Calculations with PBE, carried out in Quantum ESPRESSO, yielded the formation energy and maximum atomic spin moment of the 10 crystals of three elements shown in the table. The mean atomic mass listed in the table is obtained from the formula alone.

```
crystal,structure,formation energy (eV/atom),max. spin moment of an atom (μB),mean atomic mass (u)
YFeO3,R-3c,-2.3750,3.595,38.55
MgCuO2,Amm2,-1.5432,0.392,29.96
K3Mo2Cl9,P6_3/mmc,-1.4147,1.292,44.87
CdFeO2,Pmmm,-0.7647,3.443,50.06
CoRu3Si4,Pm,-0.5277,0.515,59.31
Fe3CoB4,Pm,-0.3522,1.296,33.71
NiCuS2,P-6m2,-0.1648,0.253,46.59
FeCoSn2,P6/mmm,-0.0401,2.082,88.05
Al5Co3Rh2,P-6m2,0.0053,1.988,51.75
Co5CuAg6,P3m1,0.2718,1.920,83.79
```

As a rule, crystals whose mean atomic mass is higher also have a higher formation energy. The tendency is not followed by K3Mo2Cl9 and Fe3CoB4. Although the mean atomic mass of K3Mo2Cl9 is higher (44.87 u against 33.71 u), its formation energy is lower than that of Fe3CoB4 (-1.4147 eV/atom against -0.3522 eV/atom). Among the crystals listed, Co5CuAg6 has the highest formation energy, at 0.2718 eV/atom, and YFeO3 the lowest, at -2.3750 eV/atom.